# Volume per atom, Debye temperature and longitudinal speed of sound for a set of crystals that contain indium

Listed are 14 crystals that contain indium together with their volume per atom, Debye temperature and longitudinal speed of sound. The values were calculated in UPET with PET-OMAD-S.

```
crystal       structure  volume per atom (Å³)  elastic Debye temperature (K)  longitudinal speed of sound (km/s)
In4Sb3As          P-43m                 32.91                            198                                3.54
GaIn3Sb2As2       P-4m2                 29.86                            218                                3.76
Ga3InBi3P           R3m                 29.80                            173                                3.16
Al3Ga2InSb6          P1                 29.72                            240                                4.06
La2InSi            Amm2                 28.22                            208                                3.82
AlIn3As4           P3m1                 26.86                            249                                4.18
GaInS3               Cc                 23.79                            239                                3.50
AlInP2              R3m                 22.82                            355                                5.66
GaInCu2S4         I-42m                 19.46                            301                                4.94
InCuAg2          Pmn2_1                 16.35                            212                                3.69
Al2GaIn3N6         P31m                 13.09                            485                                6.51
In2Si2O7           C2/m                 12.05                            510                                6.93
Sc5In2N7           C2/m                 11.55                            677                                7.90
YSc3Al3In2N9       P31m                 10.83                            703                                8.08
```

Crystals with a larger volume per atom tend, on the whole, to have a lower Debye temperature. An exception is AlIn3As4 compared with InCuAg2: its volume per atom is larger, 26.86 Å³ against 16.35 Å³, yet its Debye temperature, 249 K, is higher than the 212 K of InCuAg2. GaIn3Sb2As2 is a further exception when compared with La2InSi. Its volume per atom is larger (29.86 Å³, compared with 28.22 Å³ for La2InSi), whereas its Debye temperature is higher (218 K, compared with 208 K).